## Calculated density and volume per atom of crystals of space group P3m1 that contain oxygen

Below are 9 crystals of space group P3m1 that contain oxygen with their density and volume per atom, as calculated in MACE with MACE-MPA-0. Keep in mind that the mean atomic mass is worked out from the formula alone.

| crystal | mean atomic mass (u) | density (g/cm³) | volume per atom (Å³) |
|---|---|---|---|
| Ti3GeO8 | 29 | 1.99 | 23.92 |
| Li4S3O | 17 | 2.00 | 14.52 |
| Mg7CdO8 | 26 | 3.36 | 12.66 |
| CaZnCd2O4 | 49 | 5.08 | 16.11 |
| GdScO3 | 50 | 6.40 | 12.98 |
| CaLiLaHf3O9 | 58 | 6.81 | 14.08 |
| SrLiLaHf3O9 | 61 | 7.17 | 14.10 |
| CdHgSeO | 102 | 7.39 | 22.91 |
| BaLiLaHf3O9 | 64 | 7.46 | 14.29 |

There is a rough trend that the density is higher where the mean atomic mass is higher. Ti3GeO8 and Li4S3O do not follow this. The mean atomic mass of Ti3GeO8 is higher (29 u versus 17 u), but its density of 1.99 g/cm³ is lower than the 2.00 g/cm³ of Li4S3O.